**Crystals that contain magnesium: mean nearest-neighbour distance, effective electron mass, band gap and density**

The mean nearest-neighbour distance, effective electron mass, band gap and density of 6 crystals that contain magnesium were obtained from optPBE-vdW calculations run in VASP, and the results are tabulated here.

```
crystal      structure  mean nearest-neighbour distance (Å)  electron mass (mₑ)  band gap (eV)  density (g/cm³)
Mg4BeCdTe6          Cm                                2.677               0.165           2.08            4.170
Mg3Be2CdTe6         Cm                                2.619               0.170           2.04            4.377
Mg2ZnCdO4         P3m1                                2.017               0.263           0.85            4.496
MgCuAgSiSe4        I-4                                2.429               0.106           0.56            4.579
Mg2GeSnO6           R3                                1.980               0.311           2.99            5.137
Mg2TaN3           C2/m                                2.146               0.414           1.19            7.087
```

In most cases, a higher density went with a larger effective electron mass. One counterexample was MgCuAgSiSe4, whose density of 4.579 g/cm³ was higher than that of Mg3Be2CdTe6, at 4.377 g/cm³. Its effective electron mass, 0.106 mₑ, was nevertheless smaller than the 0.170 mₑ found for Mg3Be2CdTe6.

No crystal in the table had an effective electron mass above that of Mg2TaN3, which was 0.414 mₑ, or below that of MgCuAgSiSe4, which was 0.106 mₑ. For Mg2ZnCdO4 the density was 4.496 g/cm³ and the effective electron mass 0.263 mₑ. For MgCuAgSiSe4 the density was almost the same, 4.579 g/cm³, while the effective electron mass was clearly different, 0.106 mₑ.

Not all of the crystals here are known to be makeable. Calculations of this kind did not decide this, and some exist only on paper.